**Defect formation energy, maximum shift of a host atom and outward shift of the neighbours of point defects in crystals that contain boron**

The data set contains 7 point defects in crystals that contain boron. For each, the defect formation energy, maximum shift of a host atom and outward shift of the neighbours were calculated with PBE+D3(BJ), using VASP.

| crystal | crystal structure | defect | defect formation energy (eV) | max. shift of a host atom (Å) | mean outward shift of neighbours (Å) |
|---|---|---|---|---|---|
| AlB5P3N3 | Cm | N-on-P antisite (site 2 of 3), cell of 36 atoms | −0.829 | 0.355 | −0.243 |
| AlBPN | P-6m2 | B-on-P antisite, cell of 48 atoms | 2.232 | 0.131 | −0.131 |
| AlBN2 | Cm | B vacancy (site 1 of 3), cell of 35 atoms | 6.998 | 0.309 | 0.286 |
| Al2GaB3P3N3 | P-62m | Al-on-B antisite (site 2 of 2), cell of 36 atoms | −0.443 | 0.935 | −0.060 |
| NaBH8O7 | P-1 | H vacancy (site 2 of 8), cell of 33 atoms | 2.982 | 0.565 | −0.273 |
| GaBPN | P-6m2 | P vacancy, cell of 35 atoms | 6.351 | 0.051 | −0.044 |
| Al2GaB3N6 | Cm | Al vacancy (4-fold site), cell of 35 atoms | 5.610 | 0.218 | 0.158 |

Values of the defect formation energy lie between −0.829 eV, for the N-on-P antisite in AlB5P3N3, and 6.998 eV, for the B vacancy in AlBN2. Crystals with a larger outward shift of the neighbours tend to have a higher defect formation energy as well, although the relation is not strict. One case that departs from this is the Al-on-B antisite in Al2GaB3P3N3, whose outward shift of the neighbours of −0.060 Å exceeds the −0.273 Å of the H vacancy in NaBH8O7, while its defect formation energy of −0.443 eV is lower than the 2.982 eV of the H vacancy in NaBH8O7. For the 4 crystals that contain phosphorus, the defect formation energy averages 1.828 eV. The other crystals average 5.197 eV.